## Results for films that contain copper: density of states near the Fermi level and work function

The following table summarises density of states near the Fermi level and work function for 7 films that contain copper. The values were computed in SIESTA at the vdW-DF-cx level. The crystal structures had been relaxed beforehand with PBEsol.

\begin{tabular}{lrrrr}
\hline
crystal & crystal structure & film & DOS within 0.2 eV of the Fermi level (states/eV per atom) & work function (eV) \\
\hline
CoCu2Au3Sn6(10-10) & P-3m1 & 10.8 Å & 0.539 & 4.239 \\
NiCu(001) & C2/m & 8.5 Å & 1.244 & 4.645 \\
Co3Cu(001) & – & 8 Å, Cu at the surface & 1.129 & 4.904 \\
AlCu(11-20) & WC type & 4.1 Å & 0.432 & 4.142 \\
Cu3Sn(0001) & P6\_3/mmc & 8.5 Å & 0.272 & 4.490 \\
CuRu3(111) & Cu3Au type & 4.3 Å & 1.428 & 5.072 \\
CuAu2Sn3(10-10) & P-3m1 & 11.1 Å & 0.462 & 4.276 \\
\hline
\end{tabular}

The highest density of states near the Fermi level in the table is found for CuRu3(111) (1.428 states/eV per atom), the lowest for Cu3Sn(0001) (0.272 states/eV per atom). On the whole, the work function is larger where the density of states near the Fermi level is higher, although the tendency is not strict.

One departure from this is found for CoCu2Au3Sn6(10-10) compared with Cu3Sn(0001). The density of states near the Fermi level is higher for CoCu2Au3Sn6(10-10) (0.539 states/eV per atom against 0.272 states/eV per atom), but the work function is smaller (4.239 eV against 4.490 eV). Among the 3 crystals that contain tin, the density of states near the Fermi level averages 0.424 states/eV per atom, against 1.058 states/eV per atom among the others.